Table: mean nearest-neighbour distance and surface energy for films with (001) faces

I calculated the mean nearest-neighbour distance and surface energy of 9 films with (001) faces with PBEsol in SIESTA. The results are in the table.

| crystal | crystal structure | film | mean nearest-neighbour distance (Å) | surface energy (J/m²) |
|---|---|---|---|---|
| CsO2(001) | I4/mmm | 10.7 Å | 1.86 | 0.1 |
| Ta2O5(001) | C2/m | 10.3 Å | 1.90 | 1.0 |
| ZnO(001) | rock salt | 6.4 Å | 2.11 | 1.0 |
| ScN(001) | rock salt | 11.3 Å | 2.19 | 1.5 |
| NiAs2(001) | Pnnm | 5.4 Å | 2.27 | 1.4 |
| CdO(001) | rock salt | 21.2 Å | 2.35 | 0.9 |
| Si(001) | I4_1/amd | 9.8 Å | 2.43 | 1.2 |
| Nb(001) | bcc | 9.8 Å | 2.76 | 2.7 |
| Ti(001) | fcc | 12.2 Å | 2.80 | 1.9 |

The surface energy ranges from 0.1 J/m² for CsO2(001) to 2.7 J/m² for Nb(001). On the whole, the surface energy is higher where the mean nearest-neighbour distance is larger.

Not every pair follows the tendency. CdO(001) has a larger mean nearest-neighbour distance than ScN(001) (2.35 Å against 2.19 Å), yet its surface energy of 0.9 J/m² is lower than the 1.5 J/m² of ScN(001). Averaged over the 4 crystals that contain oxygen, the surface energy is 0.8 J/m², against 1.7 J/m² for the rest.